Here we give calculated volume per atom and minimum optical phonon frequency for 9 crystals that contain silicon. All values come from SevenNet-l3i5 runs in SevenNet.

| crystal | structure | volume per atom (Å³) | min. optical phonon at Γ (cm⁻¹) |
|---|---|---|---|
| Si2GeSnO8 | P2/m | 9.444 | 149.32 |
| Mg4SiGeO8 | P3m1 | 11.088 | 131.61 |
| Co3RuSi3Ge | R3 | 11.853 | 128.03 |
| CoNi3Pt2Si6 | P4mm | 12.510 | 54.71 |
| SiCO4 | C2 | 14.032 | -96.82 |
| HfTi2NbSi8 | Amm2 | 15.045 | 117.52 |
| TiNbSi2Ge2 | C2 | 15.368 | 122.91 |
| Au4Si3Ge3 | P-6m2 | 19.735 | -98.77 |
| Ba3CaSi8 | Cmmm | 24.573 | -77.36 |

Across the table, volume per atom and minimum optical phonon frequency mostly move in opposite directions, a larger volume per atom usually meaning a lower minimum optical phonon frequency. TiNbSi2Ge2 runs against this trend: its volume per atom is larger than that of CoNi3Pt2Si6 (15.368 Å³ against 12.510 Å³), yet its minimum optical phonon frequency, at 122.91 cm⁻¹, is higher than the 54.71 cm⁻¹ of CoNi3Pt2Si6. In this set, the minimum optical phonon frequency is highest for Si2GeSnO8 (149.32 cm⁻¹) and lowest for Au4Si3Ge3 (-98.77 cm⁻¹). Where the table lists a negative phonon frequency, read it as imaginary. The structure is then not stable in this form.